For 14 films with (11-20) faces, minimum direct gap and ionisation energy were calculated with GPAW 26.7.0 at the PBE level, and the results are collected below. All structures come from an earlier relaxation with r2SCAN.

| crystal | crystal structure | film | minimum direct gap (eV) | ionisation energy (eV) |
|---|---|---|---|---|
| CsSbF6(11-20) | R-3 | 3.8 Å | 5.767 | 9.26 |
| MgTe(11-20) | wurtzite | 9.2 Å | 2.708 | 5.95 |
| PbSbAsO6(11-20) | P312 | 10.4 Å | 2.574 | 6.84 |
| MgCdSeS(11-20) | P3m1 | 6.3 Å | 2.433 | 6.19 |
| SiGe(11-20) | P-6m2 | 7.8 Å, H-capped | 2.133 | 4.75 |
| Al2InAs3(11-20) | P3m1 | 4.1 Å | 1.970 | 5.49 |
| AlGaInAs3(11-20) | P3m1 | 4.1 Å | 1.890 | 5.23 |
| BaS(11-20) | NiAs type | 10.9 Å | 1.743 | 3.95 |
| AlGaBAs3(11-20) | P3m1 | 3.8 Å | 1.678 | 5.31 |
| Al2GaAs3(11-20) | P3m1 | 8.0 Å | 1.452 | 5.12 |
| In2SbP(11-20) | P3m1 | 6.7 Å | 1.126 | 4.91 |
| SiGe3(11-20) | R3m | 9.9 Å, H-capped | 1.122 | 4.30 |
| Ba2PCl(11-20) | R-3m | 6.9 Å | 0.594 | 2.87 |
| BaAgAs(11-20) | P6_3/mmc | 9.0 Å | 0.419 | 3.33 |

As a rule, a larger minimum direct gap goes along with a higher ionisation energy in this table. For SiGe(11-20) and AlGaBAs3(11-20), things go the other way: SiGe(11-20) leads in minimum direct gap with 2.133 eV against 1.678 eV, but its ionisation energy is lower, at 4.75 eV compared with 5.31 eV. The 3 crystals that contain barium have a mean ionisation energy of 3.38 eV, and the others one of 5.76 eV.